A table of defect formation energy and gap between filled and empty levels for point defects in crystals that contain tungsten

Here we look at 10 point defects in crystals that contain tungsten. Their defect formation energy and gap between filled and empty levels were calculated with r2SCAN, using GPAW 26.7.0, and are given in the table.

```
crystal   crystal structure                                     defect  defect formation energy (eV)  gap between filled and empty levels (eV)
WMo2Si6                C222         W-on-Mo antisite, cell of 36 atoms                           0.6                                     0.030
SrWO4                I4_1/a           O interstitial, cell of 25 atoms                           1.4                                     4.332
WO3               ReO3 type          Ar interstitial, cell of 33 atoms                           2.0                                     0.936
TiWN2                  Pmm2                W vacancy, cell of 31 atoms                           2.2                                     0.000
W2MoSi6                C222                W vacancy, cell of 35 atoms                           2.5                                     0.000
WSeS                      –        Se vacancy, sheet, cell of 35 atoms                           2.6                                     1.303
WSi2                 P6_222           F interstitial, cell of 28 atoms                           2.9                                     0.000
NaLaW2O8                I-4  O vacancy (site 1 of 2), cell of 23 atoms                           5.7                                     1.694
Ba2ZnWO6              Fm-3m               Zn vacancy, cell of 39 atoms                           6.6                                     0.000
CaWO4                I4_1/a                W vacancy, cell of 23 atoms                          13.8                                     0.936
```

On average, the gap between filled and empty levels is 1.580 eV for the 5 crystals that contain oxygen and 0.267 eV for the rest. The gap between filled and empty levels and the defect formation energy do not seem to be connected in any clear way here. All defects here are neutral. Their energies are given for atoms exchanged with the pure elements.